Calculated estimated Vickers hardness, elastic constant C13 and longitudinal speed of sound of crystals of space group P-4m2

This table holds estimated Vickers hardness, elastic constant C13 and longitudinal speed of sound of 7 crystals of space group P-4m2, all worked out by calculation in UPET 0.3.1 with PET-OMAD-S.

| crystal | estimated Vickers hardness (GPa) | C13 (GPa) | longitudinal speed of sound (km/s) |
|---|---|---|---|
| In2SbAs | 3.25 | 36.2 | 3.617 |
| GaIn3Sb2As2 | 3.50 | 37.9 | 3.760 |
| Ge3Sn | 4.32 | 41.7 | 4.131 |
| In2AsP | 4.22 | 47.1 | 4.311 |
| GaInP2 | 5.21 | 54.9 | 5.087 |
| GeSn4C3 | 7.31 | 77.8 | 5.012 |
| GeC3 | 33.62 | 118.0 | 10.285 |

On the whole, the elastic constant C13 is higher where the estimated Vickers hardness is higher. One exception: Ge3Sn has a higher estimated Vickers hardness than In2AsP, 4.32 GPa against 4.22 GPa, but a lower elastic constant C13, 41.7 GPa against 47.1 GPa. GeC3 has the highest elastic constant C13 in the table, at 118.0 GPa, and In2SbAs the lowest, at 36.2 GPa.